The table below lists the longitudinal speed of sound and lattice parameter a of 9 crystals of the Cu3Au type, calculated with PET-MAD-S 1.6 in UPET 0.3.1.

```json
[
  {"crystal": "ThY3", "longitudinal speed of sound (km/s)": 3.06, "a (Å)": 5.06},
  {"crystal": "MgCd3", "longitudinal speed of sound (km/s)": 3.07, "a (Å)": 4.39},
  {"crystal": "Ag3Au", "longitudinal speed of sound (km/s)": 3.30, "a (Å)": 4.13},
  {"crystal": "AuPt3", "longitudinal speed of sound (km/s)": 3.52, "a (Å)": 3.99},
  {"crystal": "Pt3Sn", "longitudinal speed of sound (km/s)": 3.67, "a (Å)": 4.02},
  {"crystal": "ThSc3", "longitudinal speed of sound (km/s)": 3.83, "a (Å)": 4.74},
  {"crystal": "Al3In", "longitudinal speed of sound (km/s)": 4.61, "a (Å)": 4.18},
  {"crystal": "ScPd3", "longitudinal speed of sound (km/s)": 4.75, "a (Å)": 3.97},
  {"crystal": "CuRh3", "longitudinal speed of sound (km/s)": 5.37, "a (Å)": 3.76}
]
```

The lattice parameter a ranges from 3.76 Å for CuRh3 to 5.06 Å for ThY3. There is a general tendency for the longitudinal speed of sound to be lower in crystals whose lattice parameter a is larger, with some departures. This does not hold for ThSc3 and Ag3Au. Although the lattice parameter a of ThSc3 is larger (4.74 Å compared with 4.13 Å), its longitudinal speed of sound is higher (3.83 km/s compared with 3.30 km/s). Although the lattice parameter a is almost identical for Pt3Sn (4.02 Å) and ScPd3 (3.97 Å), the longitudinal speed of sound differs markedly: 3.67 km/s against 4.75 km/s.